## Net spin moment per atom, density of states near the Fermi level and Fermi velocity of crystals that contain palladium

The table contains 13 crystals that contain palladium together with their net spin moment per atom, density of states near the Fermi level and Fermi velocity, which were calculated with r2SCAN+rVV10 in VASP. The crystal structures used here had been relaxed beforehand with PBEsol. The mean atomic mass in the table was not a result of the calculations but followed directly from the formula of each crystal.

| crystal | net moment per atom (μB) | mean atomic mass (u) | DOS within 0.2 eV of the Fermi level (states/eV per atom) | mean Fermi velocity (×10⁵ m/s) |
|---|---|---|---|---|
| Mn3Pd (Cu3Au type) | 2.418 | 68 | 1.23 | 2.404 |
| Fe3Pd (Cu3Au type) | 2.248 | 68 | 0.96 | 3.046 |
| Mn2CoPd (P4/mmm) | 2.304 | 69 | 0.35 | 4.885 |
| FePd (NiAs type) | 1.657 | 81 | 0.92 | 3.615 |
| CoNiPd2 (Pmm2) | 0.841 | 83 | 0.79 | 3.760 |
| MnPd2Sb (Heusler) | 1.120 | 97 | 0.33 | 6.610 |
| MnFePdPt (P4mm) | 1.974 | 103 | 0.55 | 5.283 |
| Fe2PdPt (Pmmm) | 1.747 | 103 | 0.59 | 4.941 |
| Fe2PdPt (I4/mmm) | 1.748 | 103 | 0.58 | 4.836 |
| FeNiPdPt (P2/m) | 1.213 | 104 | 0.81 | 3.521 |
| Ni2PdPt (R-3m) | 0.558 | 105 | 0.63 | 4.880 |
| NiPd2Pt (Pmm2) | 0.499 | 117 | 1.05 | 3.215 |
| NiPdPt (P3m1) | 0.563 | 120 | 0.76 | 4.684 |

When the crystals were compared, those with a larger net spin moment per atom mostly had a lower mean atomic mass. This did not hold for MnFePdPt and FePd. The net spin moment per atom of MnFePdPt was larger, 1.974 μB against 1.657 μB, yet its mean atomic mass was higher, 103 u against 81 u. The net spin moment per atom ranged from 0.499 μB for NiPd2Pt to 2.418 μB for Mn3Pd.